# Computed net spin moment per atom, degree of spin polarisation near the Fermi level and density of states near the Fermi level across crystals of two elements

In this experiment the net spin moment per atom, degree of spin polarisation near the Fermi level and density of states near the Fermi level of 13 crystals of two elements were computed with PBEsol, and FLEUR was used for all runs. The table collects the results. Structural relaxation was not part of these runs. It had been done before, with PBE.

```
crystal,net moment per atom (μB),degree of spin polarisation (%),DOS within 0.2 eV of the Fermi level (states/eV per atom)
HoAs (rock salt),1.92,97.27,8.614
CoPt (CsCl type),1.16,86.41,1.710
Ni3Pt (P2/m),0.52,56.55,1.436
Ni3Cu (I4/mmm),0.40,69.05,1.291
MnPt4 (I4/mmm),0.76,30.60,1.217
VN (zinc blende),0.08,17.84,1.034
VAu4 (I4/m),0.39,69.64,0.979
Fe5Cu3 (I4/mmm),1.60,46.58,0.857
MnSi (P2_13),0.46,43.00,0.672
MnSi (zinc blende),1.28,14.28,0.634
CrAs (NiAs type),1.22,25.81,0.616
CrH2 (fluorite),0.28,17.12,0.597
CrAu4 (I4/m),0.76,30.71,0.515
```

Between the net spin moment per atom and the degree of spin polarisation near the Fermi level, no consistent trend can be seen here. The largest net spin moment per atom in this set belongs to HoAs (1.92 μB) and the smallest to VN (0.08 μB).